The table lists the bulk modulus, elastic constant C44, shear modulus and minimum optical phonon frequency of 9 crystals of space group R3m that contain chlorine, which we calculate with PET-OMAD-S in UPET 0.3.1.

| crystal | bulk modulus (GPa) | C44 (GPa) | shear modulus (GPa) | min. optical phonon at Γ (cm⁻¹) |
|---|---|---|---|---|
| SrCaNCl | 55.2 | 33.12 | 35 | 116 |
| CuRh2N2Cl2 | 120.5 | 20.54 | 35 | 83 |
| RbLaAsCl | 28.9 | 19.19 | 16 | 68 |
| KLaAsCl | 28.0 | 14.29 | 13 | 81 |
| CsLaAsCl | 27.5 | 12.47 | 13 | 48 |
| LaTlAsCl | 22.3 | 6.63 | 10 | 54 |
| ZnCdAsCl | 29.3 | 6.21 | 12 | 28 |
| Cd2PCl | 32.8 | 5.74 | 11 | 31 |
| Cd2AsCl | 29.4 | 4.57 | 8 | 24 |

With 33.12 GPa, SrCaNCl tops the table in elastic constant C44, and Cd2AsCl comes last with 4.57 GPa. A higher elastic constant C44 largely goes together with a higher minimum optical phonon frequency, though not for every pair of crystals. The tendency does not hold for RbLaAsCl and KLaAsCl. With an elastic constant C44 of 19.19 GPa, RbLaAsCl exceeds KLaAsCl (14.29 GPa) in this respect, but its minimum optical phonon frequency of 68 cm⁻¹ is lower than that of KLaAsCl, which is 81 cm⁻¹. Crystals that contain cadmium, 3 in number, reach a mean elastic constant C44 of 5.51 GPa, while the others reach 17.71 GPa. Moving one element down its group gives the series KLaAsCl 14.29 GPa, RbLaAsCl 19.19 GPa, CsLaAsCl 12.47 GPa, but the elastic constant C44 does not change in one direction.

These calculations do not establish that every crystal listed can be synthesised. Some are known only as theoretical structures.